Volume per atom and density of crystals that contain strontium

The table lists the volume per atom and density of 8 crystals that contain strontium, calculated with PBEsol in VASP. Unlike the other columns, the mean atomic mass was derived from the formula.

```
crystal              volume per atom (Å³)  mean atomic mass (u)  density (g/cm³)
Sr3La (Cu3Au type)                 46.475                 100.4             3.59
Sr3BiAs (Pm-3m)                    38.983                 109.4             4.66
Sr3LaBi2 (Immm)                    36.674                 136.6             6.19
SrPbTe2 (P4/mmm)                   34.956                 137.5             6.53
SrInGe (Pnma)                      26.216                  91.7             5.81
Sr3Zr3Co2Ni2 (Cm)                  22.833                  77.2             5.61
SrTiRu6Si4 (P6/mmm)                15.591                  71.2             7.58
BaSrW2O6 (P4/mmm)                  12.828                  68.9             8.91
```

The highest density in the table is found for BaSrW2O6, with 8.91 g/cm³. The lowest density is that of Sr3La, with 3.59 g/cm³. Crystals with a higher density tend to have a smaller volume per atom, although not without exception. One deviation concerns Sr3LaBi2 and Sr3Zr3Co2Ni2: with 6.19 g/cm³ against 5.61 g/cm³, Sr3LaBi2 has the higher density, yet its volume per atom, 36.674 Å³, is larger than the 22.833 Å³ of Sr3Zr3Co2Ni2. Although the volume per atom of Sr3LaBi2 exceeds that of Sr3Zr3Co2Ni2, its density is higher. This follows from the heavier atoms of Sr3LaBi2, with a mean atomic mass of 136.6 u against 77.2 u.